Calculated width of the top valence band, minimum direct gap and density of crystals of two elements

The width of the top valence band, minimum direct gap and density of the 14 crystals of two elements in the following table are calculated values, obtained with LDA as implemented in the unnamed code. The column of mean atomic masses is taken from the formulas and does not come from the calculations.

```
crystal    structure  top valence band width (eV)  minimum direct gap (eV)  density (g/cm³)  mean atomic mass (u)
Al2O3       corundum                          0.7                     6.43             4.07                 20.39
MgTe     zinc blende                          1.6                     2.38             3.91                 75.95
HfO2        fluorite                          1.9                     3.66            11.18                 70.16
SiC           P6_3mc                          2.5                     3.31             3.28                 20.05
TlBr       CsCl type                          2.5                     1.37             8.34                142.14
MgS        rock salt                          2.5                     3.82             2.77                 28.18
AlN      zinc blende                          2.8                     4.39             3.33                 20.49
InP      zinc blende                          3.0                     0.58             4.89                 72.90
BeTe     zinc blende                          3.4                     3.59             5.30                 68.31
GaAs     zinc blende                          3.5                     0.49             5.46                 72.32
GaP      zinc blende                          3.6                     1.88             4.27                 50.35
BAs      zinc blende                          5.4                     3.29             5.37                 42.87
BP       zinc blende                          5.7                     3.43             3.07                 20.89
BN       zinc blende                          6.8                     8.83             3.59                 12.41
```

Among the entries, BN has the largest width of the top valence band at 6.8 eV, while Al2O3 has the smallest, at 0.7 eV. Across these entries, the mean atomic mass does not follow the width of the top valence band in any recognizable way.

LDA usually gives volumes slightly smaller than measured, and so densities slightly too high.